## Calculated formation energy, mean nearest-neighbour distance and effective electron mass for crystals of two elements

Below are the formation energy, mean nearest-neighbour distance and effective electron mass of 6 crystals of two elements. Each value was computed with PBEsol in GPAW.

| crystal | formation energy (eV/atom) | mean nearest-neighbour distance (Å) | electron mass (mₑ) |
|---|---|---|---|
| Nb2O5 (Pmm2) | -2.69 | 1.91 | 0.55 |
| PbF2 (Pnma) | -2.31 | 2.41 | 0.87 |
| Y2Se3 (P-3m1) | -1.78 | 2.82 | 0.38 |
| GeO2 (P6_422) | -1.55 | 1.75 | 0.38 |
| GeO2 (P6_3/mmc) | -1.47 | 1.74 | 0.30 |
| GeC7 (Cm) | 0.69 | 1.60 | 0.41 |

The mean nearest-neighbour distance is largest for Y2Se3 (2.82 Å) and smallest for GeC7 (1.60 Å). With some exceptions, the crystals with larger mean nearest-neighbour distances are those with lower formation energies. Compare Y2Se3 (mean nearest-neighbour distance 2.82 Å, formation energy -1.78 eV/atom) with Nb2O5 (mean nearest-neighbour distance 1.91 Å, formation energy -2.69 eV/atom). The mean nearest-neighbour distance is larger for Y2Se3, but the formation energy is higher, contrary to the tendency.